For 14 films that contain mercury I calculated the ionisation energy, minimum direct gap and electron affinity with HSE06, running the calculations in VASP 6.6.1. The results are in the table that follows. The geometries were fixed in advance by a relaxation with PBE, and these calculations used them as they were.

| crystal | crystal structure | film | ionisation energy (eV) | minimum direct gap (eV) | electron affinity (eV) |
|---|---|---|---|---|---|
| Hg2SeS(10-10) | P6_3mc | 11.3 Å | 5.93 | 0.92 | 5.01 |
| HgCdSe2(11-20) | P3m1 | 8.8 Å | 6.22 | 1.83 | 4.39 |
| Cd2HgSeS2(11-20) | P3m1 | 8.5 Å | 6.33 | 2.03 | 4.30 |
| MgHg2Te2Se(100) | I-4m2 | 9.2 Å | 5.82 | 1.55 | 4.27 |
| ZnCdHgSe3(11-20) | P3m1 | 8.6 Å | 6.18 | 1.92 | 4.26 |
| CdHgTeS(11-20) | P3m1 | 8.9 Å | 6.05 | 1.79 | 4.26 |
| Hg2TeSe(11-20) | P3m1 | 6.9 Å | 5.86 | 1.63 | 4.23 |
| ZnHgSe2(11-20) | P3m1 | 8.5 Å | 6.22 | 1.99 | 4.23 |
| ZnHgTeSe(11-20) | R3m | 8.8 Å | 5.78 | 1.76 | 4.02 |
| Cu2HgI4(101) | I-42m | 5.6 Å | 6.25 | 2.35 | 3.90 |
| ZnHg2SeS2(11-20) | P3m1 | 4.2 Å | 6.33 | 2.45 | 3.88 |
| Hg2As3I(001) | C2/c | 4.2 Å | 5.51 | 2.16 | 3.53 |
| Na6HgPb2O6(110) | – | 7 Å, Pb at the surface | 5.14 | 2.35 | 2.80 |
| Na2HgO2(110) | – | 7 Å, Hg at the surface | 5.84 | 3.42 | 2.45 |

As a tendency, the minimum direct gap falls as the electron affinity rises in this table. Cd2HgSeS2(11-20) and ZnHgTeSe(11-20) go against this: with 4.30 eV against 4.02 eV, Cd2HgSeS2(11-20) has the larger electron affinity, while its minimum direct gap (2.03 eV) is larger than that of ZnHgTeSe(11-20) (1.76 eV).

The same kind of exception occurs with HgCdSe2(11-20) and Hg2TeSe(11-20). Although HgCdSe2(11-20) has a larger electron affinity (4.39 eV, versus 4.23 eV for Hg2TeSe(11-20)), its minimum direct gap is larger, namely 1.83 eV versus 1.63 eV. Of the crystals in the table, 9 contain selenium. Their mean electron affinity is 4.29 eV, while the others average 3.39 eV. The largest electron affinity in the table belongs to Hg2SeS(10-10), at 5.01 eV, and the smallest to Na2HgO2(110), at 2.45 eV.